**Single layers: electron affinity and band gap**

Calculations with PBE0@PBE in GPAW gave the electron affinity and band gap listed here for 13 single layers. All calculations use crystal structures relaxed previously with r2SCAN+D3(BJ).

| crystal | electron affinity (eV) | band gap (eV) |
|---|---|---|
| HfSeS | 4.3 | 2.346 |
| Pd3P2S8 | 4.0 | 3.710 |
| InS | 3.9 | 3.330 |
| BiSb3Te6 | 3.8 | 1.765 |
| ZrIN | 3.6 | 3.251 |
| CdCl2 | 3.5 | 5.879 |
| In2Te5 | 3.3 | 2.394 |
| GeP | 3.3 | 3.068 |
| PbI2 | 3.3 | 3.969 |
| ZnCdBr2Cl2 | 2.9 | 5.537 |
| AlHO2 | 0.7 | 6.537 |
| CaH2O2 | 0.6 | 6.083 |
| MgH2O2 | 0.6 | 5.638 |

- The band gap and the electron affinity tend to move in opposite directions: a larger band gap usually goes with a smaller electron affinity.
- The tendency does not hold for Pd3P2S8 and In2Te5. Although the band gap of Pd3P2S8, 3.710 eV, is larger than that of In2Te5, 2.394 eV, its electron affinity of 4.0 eV is larger than the 3.3 eV of In2Te5.
- Although their band gaps are close (5.537 eV for ZnCdBr2Cl2, 5.638 eV for MgH2O2), the electron affinity of ZnCdBr2Cl2 is 2.9 eV and that of MgH2O2 is 0.6 eV.
- The 3 crystals that contain hydrogen have a mean electron affinity of 0.6 eV, the others one of 3.6 eV.